Point defects in crystals that contain nitrogen: maximum atomic spin moment and gap between filled and empty levels

We calculated the maximum atomic spin moment and gap between filled and empty levels of 14 point defects in crystals that contain nitrogen. The method was PBE, and the program was VASP.

<table>
<tr><th>crystal</th><th>crystal structure</th><th>defect</th><th>max. spin moment of an atom (μB)</th><th>gap between filled and empty levels (eV)</th></tr>
<tr><td>Ge2SiN4</td><td>Pm</td><td>Ge vacancy (site 1 of 4), cell of 41 atoms</td><td>0.662</td><td>0.1</td></tr>
<tr><td>Ge2N2O</td><td>Cmc2_1</td><td>Ge vacancy, cell of 29 atoms</td><td>0.615</td><td>0.3</td></tr>
<tr><td>AlBN2</td><td>Cm</td><td>B vacancy (site 1 of 2), cell of 31 atoms</td><td>0.597</td><td>0.0</td></tr>
<tr><td>Si3GeSn2N8</td><td>Pm</td><td>Sn vacancy (site 2 of 2), cell of 27 atoms</td><td>0.572</td><td>0.1</td></tr>
<tr><td>InN</td><td>wurtzite</td><td>In vacancy, cell of 35 atoms</td><td>0.472</td><td>0.0</td></tr>
<tr><td>SiGeSnN4</td><td>Cm</td><td>Ge vacancy (6-fold site), cell of 27 atoms</td><td>0.410</td><td>0.0</td></tr>
<tr><td>In5BN6</td><td>Cm</td><td>N interstitial, cell of 37 atoms</td><td>0.368</td><td>0.0</td></tr>
<tr><td>Ga2In2AsPN2</td><td>Pm</td><td>In vacancy (site 1 of 4), cell of 23 atoms</td><td>0.282</td><td>0.0</td></tr>
<tr><td>Al5GaN6</td><td>Cm</td><td>5.56% C</td><td>0.280</td><td>0.1</td></tr>
<tr><td>ZnSiN2</td><td>Pna2_1</td><td>Bi-doped, cell of 32 atoms</td><td>0.182</td><td>0.0</td></tr>
<tr><td>LiPN2</td><td>I-42d</td><td>N vacancy, cell of 31 atoms</td><td>0.176</td><td>0.4</td></tr>
<tr><td>Al2GaN3</td><td>Cm</td><td>Hg-doped, cell of 36 atoms</td><td>0.144</td><td>0.0</td></tr>
<tr><td>ScAlIn2N4</td><td>P-42m</td><td>6.25% Cd</td><td>0.107</td><td>0.1</td></tr>
<tr><td>Si3N4</td><td>I-43d</td><td>In-doped, cell of 28 atoms</td><td>0.081</td><td>0.0</td></tr>
</table>

Maximum atomic spin moment and gap between filled and empty levels show no clear relation in this table. Of all crystals listed, the Ge vacancy in Ge2SiN4 has the largest maximum atomic spin moment (0.662 μB). In-doped Si3N4 has the smallest maximum atomic spin moment (0.081 μB). The 4 crystals that contain germanium have a mean maximum atomic spin moment of 0.565 μB. For the others, the mean is 0.269 μB.